Computed change in volume per atom and distance to the site's neighbours of selected point defects in crystals that contain osmium

The change in volume per atom and distance to the site's neighbours in this table were calculated for 13 point defects in crystals that contain osmium with MACE-MPA-0. The calculations were run in MACE.

| crystal | crystal structure | defect | change in volume (%) | mean distance to neighbours (Å) |
|---|---|---|---|---|
| Ba2AlOsO6 | Fm-3m | K-doped, cell of 30 atoms | -1.2 | 2.82 |
| ScOs2 | P6_3/mmc | Ti-doped, cell of 36 atoms | -0.5 | 3.07 |
| HfOs2 | P6_3/mmc | Ti-doped, cell of 36 atoms | -0.5 | 3.07 |
| CsOs2O6 | Fd-3m | Rb-doped, cell of 36 atoms | -0.3 | 3.17 |
| Al2Os | I4/mmm | Zn-doped, −1.6% biaxial strain in the (001) plane, cell of 48 atoms | 0.1 | 2.79 |
| YOs2 | P6_3/mmc | La-doped, cell of 36 atoms | 0.6 | 3.22 |
| OsB2 | Pmmn | Pt-doped, cell of 24 atoms | 1.2 | 2.24 |
| LiAgOs2O6 | R32 | B-doped, cell of 40 atoms | 1.5 | 2.09 |
| OsSb2 | Pnnm | Ta-doped, cell of 24 atoms | 1.5 | 2.76 |
| Ba2CaOsO6 | Fm-3m | 16.7% N | 2.4 | 1.74 |
| OsS2 | Pa-3 | 25% Ta | 4.0 | 2.45 |
| OsO2 | P4_2/mnm | P-doped, cell of 24 atoms | 4.9 | 2.10 |
| Ba2LiOsO6 | Fm-3m | 16.7% S | 15.4 | 2.40 |

Crystals with a larger change in volume per atom mostly have a smaller distance to the site's neighbours. La-doped YOs2 goes against this trend. Its change in volume per atom is larger than that of K-doped Ba2AlOsO6, 0.6 % against -1.2 %. Yet its distance to the site's neighbours is larger, 3.22 Å against 2.82 Å. The 6 crystals that contain oxygen have a mean distance to the site's neighbours of 2.39 Å, and the others one of 2.80 Å. Of all entries, Ba2CaOsO6 with 16.7% N has the smallest distance to the site's neighbours at 1.74 Å, and La-doped YOs2 the largest at 3.22 Å.